Computed values for crystals that contain aluminium: minimum direct gaps

The following data cover 12 crystals that contain aluminium. Their minimum direct gaps were calculated with PBE, using ABINIT 10.8.3. The mean atomic mass requires no calculation, being determined by the formula.

```
crystal     structure  mean atomic mass (u)  minimum direct gap (eV)
YAl4GaN6           Cm                 29.22                      2.9
GaAl3N4          P3m1                 25.84                      3.2
AlB2P3         Cmc2_1                 23.59                      1.2
KAlO2           Fd-3m                 24.52                      2.9
Al5Sb3As2       I-4m2                 65.00                      1.1
AlGa3As2P2       Pmm2                 55.99                      1.1
Al5GaAs6         P3m1                 54.51                      1.2
AlGa5P6            Cm                 46.79                      1.6
Al4Sb3As        P-43m                 68.52                      0.9
Al3In4BN8          Cm                 41.44                      0.8
Sc3AlGa2N6       P3m1                 32.11                      2.6
YAl4N5           Immm                 26.69                      1.9
```

There is a general tendency for a larger minimum direct gap to be accompanied by a lower mean atomic mass. YAl4GaN6 is an exception: its minimum direct gap is larger than that of AlB2P3 (2.9 eV against 1.2 eV), yet its mean atomic mass is higher (29.22 u against 23.59 u). At 3.2 eV, the minimum direct gap of GaAl3N4 is the largest in the table. The minimum direct gap of Al3In4BN8, at 0.8 eV, is the smallest. Averaged over the 4 crystals that contain arsenic, the minimum direct gap is 1.1 eV. For the others the mean is 2.1 eV.